**Band gaps for crystals of three elements**

For 9 crystals of three elements, the band gaps were calculated with SOGGA in VASP. The values are given below. Geometries: relaxed earlier with r2SCAN+D3(BJ). Mean atomic masses are taken from the formulas, not from the calculations.

```
crystal   structure  mean atomic mass (u)  band gap (eV)
Hf2NbTe6      P-31m                   135           0.00
TiPtTe4        P2/m                   126           0.00
TiPtSe4        P2/m                    93           0.00
HfNb2Te6      P-31m                   126           0.00
GaIn7Se8         Cm                    94           0.31
TiPtS4         P2/m                    62           0.38
GaInSe2          Cm                    86           0.50
Ga7InSe8         Cm                    77           0.73
FeC5O5         C2/c                    18           3.62
```

Where the band gap is larger, the mean atomic mass is mostly lower. GaIn7Se8 and TiPtSe4 run against this. GaIn7Se8 has the larger band gap (0.31 eV against 0.00 eV), but its mean atomic mass, 94 u, is higher than the 93 u of TiPtSe4.